The table lists 15 films with (100) faces with their ionisation energy, minimum direct gap and electron affinity. I calculated all values with LDA in VASP 6.6.1. Structures had been relaxed with PBEsol prior to these runs.

```
crystal         crystal structure             film  ionisation energy (eV)  minimum direct gap (eV)  electron affinity (eV)
ZrO2(100)                P4_2/nmc            5.4 Å                   5.059                     2.55                   2.517
Pb2SeS(100)                Pmn2_1            4.3 Å                   5.036                     1.68                   3.530
GeSn(100)                    Pmma  4.3 Å, H-capped                   4.989                     1.71                   3.646
Si5Ge(100)                   Imm2  7.8 Å, H-capped                   4.816                     1.08                   3.731
Al5As4P(100)                 Imm2            4.0 Å                   5.891                     1.96                   3.964
AlGaO3(100)                  C2/m            5.8 Å                   7.170                     3.05                   4.119
Pb5Te2Se3(100)               C2/m            6.4 Å                   4.900                     0.77                   4.133
GaIn2As3(100)               I-4m2            8.4 Å                   5.053                     0.75                   4.304
Al2AsP(100)                Pmn2_1            7.9 Å                   5.745                     1.20                   4.580
AlPS4(100)                    I-4            8.3 Å                   6.584                     2.06                   4.696
Al2In3As5(100)               Imm2            6.3 Å                   5.358                     0.63                   4.924
MgTa2O6(100)             P4_2/mnm            4.7 Å                   8.335                     3.36                   5.068
AlNO4(100)                   P2_1           11.6 Å                   7.077                     1.80                   5.293
SiO2(100)                P4_12_12           10.0 Å                   7.782                     2.13                   5.649
SiGeO4(100)               P-42_1m            8.6 Å                   8.766                     2.87                   5.898
```

As a rule, the minimum direct gap is larger where the ionisation energy is higher, with some exceptions. Compare Al2In3As5(100) with GeSn(100): Al2In3As5(100) has the higher ionisation energy (5.358 eV versus 4.989 eV), but a minimum direct gap (0.63 eV) that is smaller than that of GeSn(100) (1.71 eV). The 6 crystals that contain oxygen have a mean minimum direct gap of 2.63 eV. The others average 1.32 eV.